We calculated the densities of 19 crystals that contain vanadium with PBEsol, using Quantum ESPRESSO 7.5. The table shows the results. The column for mean atomic mass follows from the formula of each crystal and does not depend on the calculations.

```json
[
  {"crystal": "V3Pt2Re3", "structure": "P-6m2", "mean atomic mass (u)": 138, "density (g/cm³)": 16.253},
  {"crystal": "HfVMn", "structure": "Imma", "mean atomic mass (u)": 95, "density (g/cm³)": 10.798},
  {"crystal": "NbV2W", "structure": "Heusler", "mean atomic mass (u)": 95, "density (g/cm³)": 10.732},
  {"crystal": "VPtSiGe", "structure": "Pm", "mean atomic mass (u)": 87, "density (g/cm³)": 9.732},
  {"crystal": "VWN", "structure": "P4/nmm", "mean atomic mass (u)": 83, "density (g/cm³)": 12.655},
  {"crystal": "Ta2VCN2", "structure": "Amm2", "mean atomic mass (u)": 75, "density (g/cm³)": 11.504},
  {"crystal": "Nb2VNi", "structure": "Ama2", "mean atomic mass (u)": 74, "density (g/cm³)": 8.343},
  {"crystal": "V2FeRu", "structure": "P4/mmm", "mean atomic mass (u)": 65, "density (g/cm³)": 8.713},
  {"crystal": "Ta2V3C5", "structure": "P-6m2", "mean atomic mass (u)": 57, "density (g/cm³)": 9.555},
  {"crystal": "TiV3Mn8", "structure": "P-4m2", "mean atomic mass (u)": 53, "density (g/cm³)": 7.644},
  {"crystal": "VCr", "structure": "P4/nmm", "mean atomic mass (u)": 51, "density (g/cm³)": 7.163},
  {"crystal": "TiV3Cr8", "structure": "P-4m2", "mean atomic mass (u)": 51, "density (g/cm³)": 6.915},
  {"crystal": "V2PbO6", "structure": "Pnma", "mean atomic mass (u)": 45, "density (g/cm³)": 5.994},
  {"crystal": "Nb2V2CN3", "structure": "P3m1", "mean atomic mass (u)": 43, "density (g/cm³)": 7.328},
  {"crystal": "V2WMoO10", "structure": "P-4", "mean atomic mass (u)": 39, "density (g/cm³)": 4.794},
  {"crystal": "ZrTiV4Si12", "structure": "P2", "mean atomic mass (u)": 38, "density (g/cm³)": 4.714},
  {"crystal": "V2PC", "structure": "P4/mmm", "mean atomic mass (u)": 36, "density (g/cm³)": 5.399},
  {"crystal": "Sr2VAlO6", "structure": "Fm-3m", "mean atomic mass (u)": 35, "density (g/cm³)": 5.346},
  {"crystal": "NbV3O8", "structure": "P2/m", "mean atomic mass (u)": 31, "density (g/cm³)": 5.037}
]
```

V3Pt2Re3 has the highest density in the table, 16.253 g/cm³, and ZrTiV4Si12 has the lowest, 4.714 g/cm³. As a tendency, the density increases with the mean atomic mass, so crystals with a higher mean atomic mass mostly show a higher density. NbV2W and VWN break the pattern. The mean atomic mass is 95 u for NbV2W and 83 u for VWN, yet the density of NbV2W, 10.732 g/cm³, is lower than the 12.655 g/cm³ of VWN. Compared with VWN, the crystal NbV2W has heavier atoms but still the lower density. Its larger volume per atom, 14.646 Å³ against 10.881 Å³, accounts for this.